Table of elastic constant C33, elastic constant C13, minimum direct gap and shear modulus for crystals of four elements

The table below lists the elastic constant C33, elastic constant C13, minimum direct gap and shear modulus of 9 crystals of four elements. All values were calculated with PBEsol in GPAW 26.7.0.

| crystal | structure | C33 (GPa) | C13 (GPa) | minimum direct gap (eV) | shear modulus (GPa) |
|---|---|---|---|---|---|
| KLiHgTe2 | I-4m2 | 38 | 12.06 | 0.6 | 8.04 |
| MgCd2HgSe4 | I-42m | 63 | 45.43 | 0.6 | 14.94 |
| AlInTeC | R3m | 98 | 23.61 | 0.5 | 29.17 |
| Zn2BeSeS2 | P3m1 | 158 | 45.83 | 1.9 | 36.49 |
| BaSnP2O8 | P-3m1 | 90 | 35.70 | 3.7 | 40.10 |
| ZrPbSeO2 | P4/mmm | 157 | 26.99 | 0.9 | 53.25 |
| CaZrSeO2 | P4/mmm | 158 | 27.02 | 2.4 | 59.14 |
| VCoNiSi3 | R3m | 351 | 115.72 | 0.9 | 96.49 |
| LuScAl2O6 | P-3m1 | 304 | 152.14 | 4.0 | 97.82 |

In this table, a larger minimum direct gap mostly goes along with a higher shear modulus. This does not hold for BaSnP2O8 and VCoNiSi3. Although BaSnP2O8 has the larger minimum direct gap of the two (3.7 eV against 0.9 eV), its shear modulus is lower, at 40.10 GPa against 96.49 GPa.